This table collects calculated net spin moments per atom for 18 crystals of space group Cc. The method throughout is r2SCAN, and the program is VASP 6.6.1. The crystal structures were relaxed beforehand with PBE+U, a different method from the one used for the values here. The mean atomic mass is given from the formula of each crystal. No calculation of the structure enters it.

\begin{tabular}{lrr}
\hline
crystal & net moment per atom (μB) & mean atomic mass (u) \\
\hline
Mn2CrO4 & 0.000 & 32.27 \\
GaCd2FeO5 & 0.000 & 47.82 \\
Fe6GeO8 & 0.000 & 35.71 \\
KCrSnO4 & 0.000 & 39.11 \\
CsNi4SbO7 & 0.000 & 46.26 \\
VFeNiO4 & 0.000 & 32.78 \\
Ni6SnO8 & 0.000 & 39.92 \\
Ba4MnFeO6 & 0.083 & 63.01 \\
VP3O9 & 0.154 & 22.14 \\
Ba4MnCoO6 & 0.166 & 63.27 \\
Cs2NiP2O7 & 0.166 & 41.54 \\
NaBe3CoF9 & 0.214 & 20.00 \\
Na3LiNiO3 & 0.250 & 22.82 \\
VSbO3 & 0.400 & 44.14 \\
BaNaMnF6 & 0.444 & 36.58 \\
LaMnTeO6 & 0.445 & 46.38 \\
CaCr2GeO6 & 0.600 & 31.27 \\
Mn3Sn2O9 & 0.643 & 39.02 \\
\hline
\end{tabular}

The mean atomic mass hardly differs between CsNi4SbO7 and LaMnTeO6, at 46.26 u and 46.38 u. Their net spin moments per atom, 0.000 μB and 0.445 μB, differ clearly. For these crystals the mean atomic mass and the net spin moment per atom appear unrelated, at least in any way that is clear from the table. The 4 crystals that contain iron have a mean net spin moment per atom of 0.021 μB. For the others the mean is 0.249 μB.